We consider here 8 crystals that contain oxygen, whose density and volume per atom were computed with PW91 in GPAW 26.7.0 and are listed in the table that follows.

| crystal | structure | density (g/cm³) | volume per atom (Å³) |
|---|---|---|---|
| SiO2 | I-42d | 2.13 | 15.59 |
| TiO2 | P3_121 | 2.20 | 20.10 |
| Mg3ZnO4 | P-6m2 | 3.68 | 11.42 |
| GeO2 | P3_221 | 4.02 | 14.40 |
| MgZnO2 | I-42d | 4.15 | 12.18 |
| AlGaCu2O4 | P-3m1 | 5.48 | 10.90 |
| AlInCu2O4 | P-3m1 | 5.68 | 12.17 |
| CoPtO2 | R-3m | 11.25 | 10.55 |

At 20.10 Å³, the volume per atom of TiO2 is the largest in the table, whereas that of CoPtO2, at 10.55 Å³, is the smallest. On the whole, crystals with a larger volume per atom have a lower density, though the tendency is not without exceptions. The tendency does not hold for MgZnO2 and Mg3ZnO4. Although the volume per atom of MgZnO2 is larger (12.18 Å³ as against 11.42 Å³), its density of 4.15 g/cm³ is higher than the 3.68 g/cm³ of Mg3ZnO4. The atoms of MgZnO2 are heavier on average than those of Mg3ZnO4, at 30.4 u against 25.3 u. That is why MgZnO2 is the denser of the two, even though its volume per atom is larger. As a rule, PW91 slightly overestimates volumes, which leads to densities that are somewhat too low.